# Computed band gaps of selected crystals that contain sulfur

For 8 crystals that contain sulfur, the band gaps were computed with PBE, using FLEUR. The results are given in the table. The mean atomic mass in the table is not a result of the calculations. It follows directly from the formula. As a rule, the band gaps obtained with PBE come out smaller than those measured. A word of caution: calculations like these cannot show whether all of these crystals can be made, and a few of them exist only on paper.

\begin{tabular}{lrr}
\hline
crystal & mean atomic mass (u) & band gap (eV) \\
\hline
SnPb2SeS2 (Cm) & 112.70 & 0.45 \\
ZrHfS2O2 (Cmmm) & 60.97 & 0.00 \\
ZnCd2Se2S (I-4m2) & 80.03 & 0.77 \\
Al2GaInS6 (R3) & 43.09 & 1.29 \\
HfZnTl2S4 (C2/m) & 97.61 & 1.05 \\
Na4SnS4 (P-42\_1c) & 37.66 & 2.07 \\
Hg2TeS (P3m1) & 140.21 & 0.00 \\
ErS (rock salt) & 99.66 & 0.00 \\
\hline
\end{tabular}

Crystals with a larger band gap mostly have a lower mean atomic mass, though this is a tendency and not a strict rule. The trend does not hold for SnPb2SeS2 and ZrHfS2O2. The band gap is 0.45 eV for SnPb2SeS2 and 0.00 eV for ZrHfS2O2, while the mean atomic mass is 112.70 u and 60.97 u respectively, so the mean atomic mass of SnPb2SeS2 is higher.